Net spin moment per atom, mean nearest-neighbour distance and density for a set of crystals of three elements

We calculated the net spin moment per atom, mean nearest-neighbour distance and density of 10 crystals of three elements with PBEsol. The calculations used the unnamed code. The table gives the results.

| crystal | net moment per atom (μB) | mean nearest-neighbour distance (Å) | density (g/cm³) |
|---|---|---|---|
| MgVO2 (C2/m) | 0.0 | 2.0615 | 4.8 |
| MnCd3Te4 (Pmm2) | 0.0 | 2.7399 | 5.7 |
| MgCo3O4 (P4/mmm) | 1.0 | 2.0588 | 6.1 |
| LaNd3S4 (Pm-3m) | 1.4 | 2.8563 | 6.2 |
| TbYZn4 (P6/mmm) | 1.0 | 2.7198 | 7.3 |
| CoNiGe2 (P4/mmm) | 0.1 | 2.5059 | 8.9 |
| FeRu2Si (Heusler) | 0.9 | 2.5272 | 9.6 |
| V2CrRh5 (Cm) | 0.0 | 2.5836 | 10.7 |
| CoRu6Mo3 (P3m1) | 0.1 | 2.6160 | 11.5 |
| TaRuGe2 (Heusler) | 0.3 | 2.6905 | 11.8 |

The mean nearest-neighbour distance does not follow the density in any clear way here. The 3 crystals that contain ruthenium have a mean density of 11.0 g/cm³. The others have a mean of 7.1 g/cm³. The highest density in the table belongs to TaRuGe2 (11.8 g/cm³). The lowest density belongs to MgVO2 (4.8 g/cm³).